This table summarizes change in volume per atom, distance to the site's neighbours and substitution energy of 18 bismuth-doped crystals, as computed at the PET-OMat-S level with UPET.

| crystal | crystal structure | defect | change in volume (%) | mean distance to neighbours (Å) | substitution energy (eV) |
|---|---|---|---|---|---|
| Zr3HfO8 | Pmm2 | Bi-doped, cell of 24 atoms | 3.129 | 2.231 | 7.91 |
| Si3N4 | P6_3/m | Bi-doped, cell of 28 atoms | 6.230 | 2.125 | 8.00 |
| MgO2 | Pa-3 | Bi-doped, cell of 48 atoms | 3.624 | 2.364 | 4.61 |
| MgZnCdO3 | P3m1 | Bi-doped, −1% biaxial strain in the (0001) plane, cell of 24 atoms | 4.677 | 2.298 | 5.95 |
| Sn2PbSe2S | P3m1 | Bi-doped, cell of 24 atoms | 0.367 | 2.977 | 0.76 |
| Hf3Ge3N8 | P-6 | Bi-doped, cell of 28 atoms | 3.877 | 2.209 | 2.94 |
| Ge3N4 | P6_3/m | Bi-doped, cell of 28 atoms | 4.072 | 2.154 | 4.42 |
| CdSiP2 | I-42d | Bi-doped, cell of 40 atoms | 1.402 | 2.796 | 1.88 |
| CoSi2 | fluorite | Bi-doped, cell of 24 atoms | 5.914 | 2.486 | 2.98 |
| CdSi2SnO7 | C2 | Bi-doped, cell of 33 atoms | 5.177 | 2.132 | 7.13 |
| Si8GeSn | R3m | Bi-doped, cell of 40 atoms | 0.590 | 2.658 | 1.04 |
| TaAs | I4_1md | Bi-doped, cell of 36 atoms | 1.714 | 2.776 | 3.00 |
| Al2Ga3As5 | R3m | Bi-doped, cell of 30 atoms | 2.324 | 2.694 | 1.23 |
| Mg2ZnO3 | P-3m1 | Bi-doped, cell of 48 atoms | 4.731 | 2.317 | 7.08 |
| TaWMoN3 | R3 | Bi-doped, +0.75% biaxial strain in the (0001) plane, cell of 24 atoms | 3.055 | 2.452 | 4.66 |
| SrSnN2 | P4/nmm | Bi-doped, cell of 32 atoms | 1.821 | 2.280 | 2.15 |
| Ge3Sn | R3m | Bi-doped, cell of 28 atoms | 2.917 | 2.863 | 0.71 |
| Au5Sn | R32 | Bi-doped, cell of 24 atoms | 1.408 | 3.072 | 0.50 |

With 8.00 eV, the substitution energy of Bi-doped Si3N4 is the highest in the set. At the other end, Bi-doped Au5Sn has 0.50 eV. The data show a tendency for distance to the site's neighbours to be smaller where substitution energy is higher. An exception is Bi-doped TaWMoN3, whose substitution energy of 4.66 eV exceeds that of Bi-doped Hf3Ge3N8 (2.94 eV), yet whose distance to the site's neighbours (2.452 Å) is larger than that of Bi-doped Hf3Ge3N8 (2.209 Å). Likewise, Bi-doped Mg2ZnO3 shows a higher substitution energy than Bi-doped Ge3N4 (7.08 eV versus 4.42 eV), while its distance to the site's neighbours (2.317 Å) is larger than that of Bi-doped Ge3N4 (2.154 Å). A mean substitution energy of 6.54 eV is found for the 5 crystals that contain oxygen. The remaining crystals average 2.64 eV.